Crystals of space group P3m1 and their computed mean nearest-neighbour distance and density

The values of mean nearest-neighbour distance and density below were calculated, not measured. They cover 16 crystals of space group P3m1 and were obtained with PBE in VASP 6.6.1.

```
crystal     mean nearest-neighbour distance (Å)  density (g/cm³)
GaB2P3                                   2.0300            3.516
Al3AsN2                                  1.9972            3.656
Si3GeC2                                  1.9849            3.813
TiAl2W                                   2.7882            7.300
ZrNbC                                    2.2356            7.018
InCuTe2                                  2.6751            5.755
Hg2PbSeS2                                2.6767            6.653
Ga2InBAs4                                2.3738            5.182
HfNb3Si2C6                               2.0063            6.095
AuBi                                     2.9853           12.165
InCu                                     2.6418            7.708
Co3Ag2Ru                                 2.5363            9.948
Al3SbN2                                  2.0500            4.078
Li6In5Sn                                 2.9460            4.805
Al4B4As3P5                               2.1704            3.249
Al3PN2                                   1.9782            2.875
```

The density and the mean nearest-neighbour distance tend to rise together. The tendency does not hold for ZrNbC and Li6In5Sn. ZrNbC has a higher density (7.018 g/cm³ vs. 4.805 g/cm³). Its mean nearest-neighbour distance is nonetheless smaller (2.2356 Å vs. 2.9460 Å).

Si3GeC2 and Al4B4As3P5 are another exception. Si3GeC2 has the higher density, at 3.813 g/cm³ against 3.249 g/cm³. Yet its mean nearest-neighbour distance is smaller, at 1.9849 Å against 2.1704 Å. The density increases steadily along Al3PN2 2.875 g/cm³, Al3AsN2 3.656 g/cm³, Al3SbN2 4.078 g/cm³. Only one element changes, going down its group.